These 8 films that contain sulfur are listed with their electron affinity, band gap and ionisation energy, which we calculated with r2SCAN in the unnamed plane-wave code. Before these calculations, the structures had been relaxed with PBEsol.

```
crystal,crystal structure,film,electron affinity (eV),band gap (eV),ionisation energy (eV)
WPbS4(001),I4_1/a,3.9 Å,4.85,1.314,6.2
Zn4Se3S(11-20),R3m,5.9 Å,3.54,2.449,6.0
Hf3As2S3(10-10),P-62m,6.2 Å,3.43,0.173,3.6
MgZn4Se4S(11-20),R3m,8.0 Å,3.41,2.708,6.1
Zn4CdS5(11-20),R3m,3.8 Å,3.26,3.030,6.3
ZnS(11-20),R3m,5.7 Å,3.24,3.128,6.4
Mg5Se2S3(010),Cm,4.1 Å,2.96,3.924,6.9
Li3PS4(100),I-42m,5.5 Å,2.84,3.104,5.9
```

Looking at electron affinity, the range runs from 2.84 eV for Li3PS4(100) up to 4.85 eV for WPbS4(001). Band gap and electron affinity roughly move against each other: where the band gap is larger, the electron affinity is mostly smaller. Take WPbS4(001) and Hf3As2S3(10-10): the band gap is larger for WPbS4(001) (1.314 eV against 0.173 eV), but the electron affinity is larger (4.85 eV against 3.43 eV).